The table below gives the shear modulus and volume per atom of 9 crystals of space group P-3m1 that contain carbon. All values come from PET-OMat-S calculations carried out in UPET 0.3.1.

\begin{tabular}{lrr}
\hline
crystal & shear modulus (GPa) & volume per atom (Å³) \\
\hline
Nb4AlGaC2 & 97.3 & 14.8 \\
Ti5TaSi2C4 & 127.4 & 12.3 \\
MgSb2C2 & 20.2 & 18.9 \\
Zr5TaSi2C4 & 106.8 & 14.8 \\
ZrTa5C6 & 183.3 & 11.5 \\
Hf5TaSi2C4 & 117.8 & 14.3 \\
HfVWC3 & 177.8 & 10.6 \\
Ge3C & 44.4 & 18.0 \\
Hf4Al2CN & 94.5 & 16.3 \\
\hline
\end{tabular}

The table shows a general tendency for the volume per atom to drop as the shear modulus grows. One exception concerns ZrTa5C6 and HfVWC3: ZrTa5C6 has the higher shear modulus, 183.3 GPa compared with 177.8 GPa, but its volume per atom, 11.5 Å³, is larger than the 10.6 Å³ of HfVWC3.

Replacing one element by the next heavier member of its group does not shift the volume per atom consistently: Ti5TaSi2C4 12.3 Å³, Zr5TaSi2C4 14.8 Å³, Hf5TaSi2C4 14.3 Å³. For the 4 crystals that contain tantalum, the volume per atom averages 13.2 Å³. The remaining crystals average 15.7 Å³. Among these crystals, MgSb2C2 has the largest volume per atom, 18.9 Å³, and HfVWC3 the smallest, 10.6 Å³.